# Oxygen vacancies in crystals that contain oxygen: gap between filled and empty levels and maximum atomic spin moment

This page collects calculated gap between filled and empty levels and maximum atomic spin moment for 11 oxygen vacancies in crystals that contain oxygen. The calculations were carried out in VASP 6.6.1 at the PBEsol level.

| crystal | crystal structure | defect | gap between filled and empty levels (eV) | max. spin moment of an atom (μB) |
|---|---|---|---|---|
| MnCr2O4 | I4_1md | O vacancy (site 2 of 2), cell of 27 atoms | 0.7 | 4.25 |
| V2MnO6 | C2/m | O vacancy (site 3 of 3), cell of 26 atoms | 0.5 | 4.14 |
| MnH2O2 | – | O vacancy, sheet, cell of 34 atoms | 0.4 | 4.50 |
| Ti2MnCdO6 | Pc | O vacancy (site 3 of 6), cell of 39 atoms | 0.3 | 4.36 |
| MgNiO3 | R-3 | O vacancy, cell of 39 atoms | 0.3 | 0.62 |
| CoPt3O6 | Cmmm | O vacancy (4-fold site), cell of 29 atoms | 0.0 | 2.54 |
| TiVAl2O6 | R-3 | O vacancy, cell of 39 atoms | 0.0 | 2.19 |
| CsNbWO6 | Imma | O vacancy (next to 2 Nb), cell of 35 atoms | 0.0 | 0.31 |
| WMoO6 | P4/nmm | O vacancy (next to 1 Mo), cell of 31 atoms | 0.0 | 0.03 |
| V2CoO6 | C2/m | O vacancy (site 2 of 3), cell of 26 atoms | 0.0 | 2.25 |
| Ba2ZrTiO6 | Fm-3m | O vacancy (site 2 of 3), cell of 29 atoms | 0.0 | 0.01 |

The maximum atomic spin moment of the O vacancy in MnH2O2, 4.50 μB, is the largest value in the table. At the other end, 0.01 μB is obtained for the O vacancy in Ba2ZrTiO6. Crystals with a larger maximum atomic spin moment tend to have a larger gap between filled and empty levels as well. An exception is found for the O vacancy in CoPt3O6 and the O vacancy in MgNiO3: the maximum atomic spin moment of the O vacancy in CoPt3O6 is larger (2.54 μB against 0.62 μB), yet its gap between filled and empty levels is smaller (0.0 eV against 0.3 eV). The tendency is also broken by the O vacancy in MnH2O2 and the O vacancy in MnCr2O4. With 4.50 μB, the maximum atomic spin moment of the O vacancy in MnH2O2 is larger than the 4.25 μB of the O vacancy in MnCr2O4, whereas its gap between filled and empty levels of 0.4 eV is smaller than the 0.7 eV of the O vacancy in MnCr2O4.